This table holds ionisation energy and minimum direct gap of 11 films that contain calcium. None of it is measured. I calculated everything with PBEsol in VASP 6.6.1.

| crystal | crystal structure | film | ionisation energy (eV) | minimum direct gap (eV) |
|---|---|---|---|---|
| Ca4SiGe(101) | P4/mmm | 16.4 Å | 2.85 | 0.60 |
| CaIn2P2(11-20) | P6_3/mmc | 4.0 Å | 4.13 | 0.64 |
| Ca2AuN(110) | Cmcm | 3.4 Å | 2.63 | 0.70 |
| BaCa2As2(100) | Cmc2_1 | 4.6 Å | 3.18 | 0.79 |
| Ca2ZrSnS6(010) | P2_1/c | 3.5 Å | 5.40 | 1.08 |
| CaPbH4(100) | Pmn2_1 | 9.0 Å | 3.17 | 1.11 |
| SrCa4O5(010) | C2/m | 6.8 Å | 3.59 | 2.25 |
| CaSe(001) | rock salt | 5.9 Å | 4.93 | 2.32 |
| SrCaS2(110) | – | 8 Å, Ca at the surface | 4.66 | 2.43 |
| Ca2Ge3O8(110) | C2/m | 5.1 Å | 7.06 | 3.12 |
| CaCdS2O8(010) | Amm2 | 10.4 Å | 7.59 | 3.70 |

- Of all entries, CaCdS2O8(010) has the largest minimum direct gap (3.70 eV) and Ca4SiGe(101) the smallest (0.60 eV).
- A higher ionisation energy tends to go with a larger minimum direct gap, though not in every case.
- Compare CaIn2P2(11-20) and CaPbH4(100). The ionisation energy of CaIn2P2(11-20) is higher (4.13 eV against 3.17 eV), but its minimum direct gap, 0.64 eV, is smaller than that of CaPbH4(100), 1.11 eV.
- The tendency fails likewise for Ca2ZrSnS6(010) and SrCa4O5(010). Of the two, Ca2ZrSnS6(010) has the higher ionisation energy (5.40 eV versus 3.59 eV), but its minimum direct gap is smaller, at 1.08 eV versus 2.25 eV.
- Averaged over the 3 crystals that contain oxygen, the minimum direct gap is 3.02 eV. For the others it is 1.21 eV.